Lattice parameter a, density and band gap of crystals of space group P-4m2 that contain fluorine

Calculations with PBE in Quantum ESPRESSO 7.5 supply the lattice parameter a, density and band gap of 10 crystals of space group P-4m2 that contain fluorine, which the following table sets side by side.

```
crystal     a (Å)  density (g/cm³)  band gap (eV)
Cr2HF        2.86             4.80           0.00
Ba2Ti2N3F3   4.08             5.49           1.38
Cu2NF        2.94             5.50           0.00
Ba2Zr2N3F3   4.27             5.71           1.76
Zr2HF        3.27             5.75           0.00
LuVN2F2      3.53             6.93           0.52
ScTaN2F2     3.57             7.01           2.54
YTaN2F2      3.67             7.43           2.01
Ba2Hf2N3F3   4.25             7.62           2.26
LuTaN2F2     3.62             9.68           2.35
```

Swapping one element for its heavier neighbour in the same group raises the band gap each time: Ba2Ti2N3F3 1.38 eV, Ba2Zr2N3F3 1.76 eV, Ba2Hf2N3F3 2.26 eV. Where the band gap is larger, the density tends to be higher too. Compare Ba2Ti2N3F3 with Zr2HF. The band gap is larger for Ba2Ti2N3F3, 1.38 eV against 0.00 eV, and still the density of Ba2Ti2N3F3 is lower: 5.49 g/cm³ against 5.75 g/cm³. The 3 crystals that contain tantalum have a mean band gap of 2.30 eV, while the others average 0.85 eV.